### Band gap, volume per atom and lattice parameter b of crystals of space group P1 that contain arsenic

We calculated the band gap, volume per atom and lattice parameter b of 11 crystals of space group P1 that contain arsenic with PBEsol, using GPAW 26.7.0, and collected the results in the table. Mean atomic masses were taken from the formulas, not from the calculations.

```json
[
  {"crystal": "Be2SiGeAsP3", "mean atomic mass (u)": 35.82, "band gap (eV)": 0.6, "volume per atom (Å³)": 17.5, "b (Å)": 5.1972},
  {"crystal": "Be2SiGeAs2P2", "mean atomic mass (u)": 41.32, "band gap (eV)": 0.6, "volume per atom (Å³)": 18.1, "b (Å)": 5.2498},
  {"crystal": "Be2SiGeAs3P", "mean atomic mass (u)": 46.81, "band gap (eV)": 0.5, "volume per atom (Å³)": 18.7, "b (Å)": 5.3084},
  {"crystal": "Ta2SbAsO8", "mean atomic mass (u)": 57.21, "band gap (eV)": 2.3, "volume per atom (Å³)": 13.0, "b (Å)": 5.5417},
  {"crystal": "KCrSbAsS7", "mean atomic mass (u)": 46.56, "band gap (eV)": 0.4, "volume per atom (Å³)": 24.7, "b (Å)": 6.6151},
  {"crystal": "Al3Ga4As7", "mean atomic mass (u)": 63.16, "band gap (eV)": 1.0, "volume per atom (Å³)": 23.0, "b (Å)": 6.9668},
  {"crystal": "Na6AsPSe4S4", "mean atomic mass (u)": 43.00, "band gap (eV)": 1.0, "volume per atom (Å³)": 22.6, "b (Å)": 7.1236},
  {"crystal": "AlGa2In2As5", "mean atomic mass (u)": 77.07, "band gap (eV)": 0.4, "volume per atom (Å³)": 24.9, "b (Å)": 7.1361},
  {"crystal": "AlGa3In2Sb3As3", "mean atomic mass (u)": 87.99, "band gap (eV)": 0.0, "volume per atom (Å³)": 27.5, "b (Å)": 7.3962},
  {"crystal": "Cd2Ge2Bi2AsP", "mean atomic mass (u)": 111.74, "band gap (eV)": 0.0, "volume per atom (Å³)": 28.2, "b (Å)": 7.4616},
  {"crystal": "GaAlAs2", "mean atomic mass (u)": 61.64, "band gap (eV)": 0.9, "volume per atom (Å³)": 23.0, "b (Å)": 7.7261}
]
```

The largest volume per atom in the table belongs to Cd2Ge2Bi2AsP (28.2 Å³), the smallest to Ta2SbAsO8 (13.0 Å³). As a rule, the larger the volume per atom, the larger the lattice parameter b, though not without exceptions.

An exception is AlGa2In2As5: its volume per atom is larger than that of GaAlAs2 (24.9 Å³ against 23.0 Å³), yet its lattice parameter b is smaller (7.1361 Å against 7.7261 Å). Averaged over the 3 crystals that contain beryllium, the volume per atom is 18.1 Å³. The remaining crystals average 23.4 Å³.